### Results for crystals of space group R3m: basal-plane lattice thermal conductivity at 300 K and maximum zone-centre phonon frequency without LO shift

The following table holds the basal-plane lattice thermal conductivity at 300 K and maximum zone-centre phonon frequency without LO shift of 7 crystals of space group R3m. All values come from calculations with PET-MAD-S 1.6 in UPET.

| crystal | basal-plane lattice thermal conductivity at 300 K (W/(m K)) | max. phonon at Γ, no LO shift (cm⁻¹) |
|---|---|---|
| MgZnO2 | 49.41 | 560.9 |
| GaIn6P7 | 39.16 | 361.0 |
| AlBN2 | 28.33 | 1048.0 |
| Ga7Sb6As | 23.51 | 255.2 |
| In7Sb2As4P | 10.18 | 308.8 |
| Zn5Cd2Se7 | 6.78 | 241.2 |
| ZnHgSeS | 2.16 | 289.1 |

The maximum zone-centre phonon frequency without LO shift and the basal-plane lattice thermal conductivity at 300 K tend to move together: where the maximum zone-centre phonon frequency without LO shift is higher, the basal-plane lattice thermal conductivity at 300 K is usually higher too. AlBN2 departs from this tendency. Its maximum zone-centre phonon frequency without LO shift is higher than that of MgZnO2 (1048.0 cm⁻¹ against 560.9 cm⁻¹), but its basal-plane lattice thermal conductivity at 300 K is lower (28.33 W/(m K) against 49.41 W/(m K)). AlBN2 gives the highest maximum zone-centre phonon frequency without LO shift, 1048.0 cm⁻¹. At the other end, Zn5Cd2Se7 gives 241.2 cm⁻¹.